Calculated values (PBE+U, VASP 6.6.1) of the volume per atom, net spin moment per atom and formation energy are tabulated for 8 crystals of space group Cm that contain oxygen. The column of mean atomic mass was obtained from the formula alone.

```
crystal	volume per atom (Å³)	net moment per atom (μB)	formation energy (eV/atom)	mean atomic mass (u)
Mn3Al2O6	11.54	0.00	-2.52	29
Mn2FeAsO7	12.77	1.18	-1.78	32
Na2V6O15	13.18	0.09	-2.35	26
Ti2Nb6VO21	13.92	0.03	-3.07	35
K2Na6Ni5O10	14.32	0.26	-1.32	29
Ba2In2CoO6	16.50	0.25	-2.16	60
KVAlO4	16.82	0.00	-2.74	26
Cs6FeNiO5	26.72	0.15	-1.32	76
```

Crystals with a larger net spin moment per atom mostly have a higher formation energy as well. An exception is Mn2FeAsO7: its net spin moment per atom is larger than that of Cs6FeNiO5 (1.18 μB against 0.15 μB), yet its formation energy is lower (−1.78 eV/atom against −1.32 eV/atom).